For 12 crystals of space group P4/nmm, I computed the elastic constant C33 and Young's modulus with VASP at the r2SCAN level, and the results are collected in the following table.

| crystal | C33 (GPa) | Young's modulus (GPa) |
|---|---|---|
| MoO3 | 96 | 186 |
| WO3 | 201 | 248 |
| NbSiAs | 320 | 240 |
| NbSiBi | 174 | 206 |
| ZrSiS | 206 | 229 |
| ThBiTe | 123 | 79 |
| ThSbTe | 122 | 92 |
| ThBrN | 15 | 69 |
| ZrSeO | 183 | 205 |
| ThNCl | 104 | 115 |
| CsMgBi | 23 | 27 |
| ThPb2 | 104 | 44 |

WO3 has the highest Young's modulus in the table, at 248 GPa, while CsMgBi has the lowest, at 27 GPa. The table shows a general trend of higher Young's moduli in crystals with higher elastic constants C33.

ThBiTe does not fit this tendency: its elastic constant C33 is higher than that of MoO3 (123 GPa against 96 GPa), yet its Young's modulus is lower (79 GPa against 186 GPa). Taking the 5 crystals that contain thorium as a group, I obtain a mean Young's modulus of 80 GPa, against 192 GPa for all other entries.